Computed maximum shift of a host atom, defect formation energy and outward shift of the neighbours for oxygen vacancies

All values in the table were calculated with MACE-MPA-0 using MACE. They cover the maximum shift of a host atom, defect formation energy and outward shift of the neighbours of 9 oxygen vacancies.

| crystal | crystal structure | defect | max. shift of a host atom (Å) | defect formation energy (eV) | mean outward shift of neighbours (Å) |
|---|---|---|---|---|---|
| SiO2 | C2 | O vacancy (site 2 of 8), cell of 23 atoms | 0.38 | 1.854 | −0.3 |
| CaCuO2 | P4/mmm | O vacancy, cell of 31 atoms | 0.17 | 2.502 | 0.0 |
| TiO2 | P4_2/mnm | O vacancy, cell of 47 atoms | 0.33 | 4.040 | 0.3 |
| ZrGeO4 | I4_1/a | O vacancy, cell of 23 atoms | 0.29 | 4.046 | −0.3 |
| BaSr2Ti3O9 | Cmmm | O vacancy (site 2 of 4), cell of 29 atoms | 0.12 | 5.059 | 0.1 |
| La2O3 | C2/m | O vacancy (4-fold site), −2.4% biaxial strain in the (10-10) plane, cell of 29 atoms | 0.31 | 5.961 | 0.1 |
| RbLuO2 | R-3m | O vacancy, cell of 27 atoms | 0.18 | 6.151 | 0.2 |
| Ca3GeO | Imma | O vacancy, cell of 29 atoms | 0.09 | 7.188 | 0.1 |
| NaAlO2 | R-3m | O vacancy, +1.2% biaxial strain in the (0001) plane, cell of 27 atoms | 0.04 | 7.921 | 0.0 |

Crystals with a higher defect formation energy tend to have a smaller maximum shift of a host atom. Compare the O vacancy in La2O3 and the O vacancy in CaCuO2: defect formation energy 5.961 eV and 2.502 eV, maximum shift of a host atom 0.31 Å and 0.17 Å. Despite the higher defect formation energy, the O vacancy in La2O3 has the larger maximum shift of a host atom. Of all entries, the defect formation energy is highest for the O vacancy in NaAlO2, at 7.921 eV, and lowest for the O vacancy in SiO2, at 1.854 eV.

All defects are neutral. Energies refer to exchange of atoms with the pure elements.